# The gap between filled and empty levels and defect formation energy of point defects in crystals that contain bismuth

Here are 10 point defects in crystals that contain bismuth with their gap between filled and empty levels and defect formation energy. None of these numbers were measured. They come from r2SCAN+D3(BJ) calculations run in GPAW 26.7.0.

| crystal | crystal structure | defect | gap between filled and empty levels (eV) | defect formation energy (eV) |
|---|---|---|---|---|
| BiC2O3 | C2/m | O vacancy (1-fold site), cell of 35 atoms | 1.852 | 3.92 |
| BiSbTeSe2 | R3m | Te-on-Bi antisite, cell of 35 atoms | 0.000 | 1.75 |
| BiCl | C2/m | Bi vacancy (3-fold site), cell of 23 atoms | 0.000 | -0.05 |
| BiSI | Pnma | I-on-Bi antisite, cell of 24 atoms | 1.290 | 2.94 |
| BiSb5Te9 | P3m1 | Te vacancy (site 1 of 9), cell of 44 atoms | 0.088 | 1.66 |
| Bi2Sb2Te3Se3 | R3m | Se vacancy (site 2 of 3), cell of 29 atoms | 0.373 | 2.18 |
| Bi2Sb2Te3S3 | R3m | S vacancy (site 1 of 3), cell of 29 atoms | 0.133 | 2.10 |
| BiSbTe2Se | P2/m | Sb interstitial, cell of 31 atoms | 0.000 | 2.19 |
| BiSb3Te3Se3 | Cm | Se-on-Sb antisite (next to 3 Se and 3 Te), cell of 30 atoms | 0.000 | 1.36 |
| BiI | C2/m | I vacancy (site 2 of 2), cell of 23 atoms | 0.000 | 1.24 |

The 6 crystals that contain tellurium have a mean gap between filled and empty levels of 0.099 eV. The others average 0.786 eV. Sort the crystals by defect formation energy, and the gap between filled and empty levels mostly climbs along with it. The tendency does not hold for the Sb interstitial in BiSbTe2Se and the Te vacancy in BiSb5Te9. With 2.19 eV against 1.66 eV, the Sb interstitial in BiSbTe2Se has the higher defect formation energy, but with 0.000 eV against 0.088 eV, its gap between filled and empty levels is smaller. These are neutral defects. The energies count atoms as coming from, or going to, the pure elements.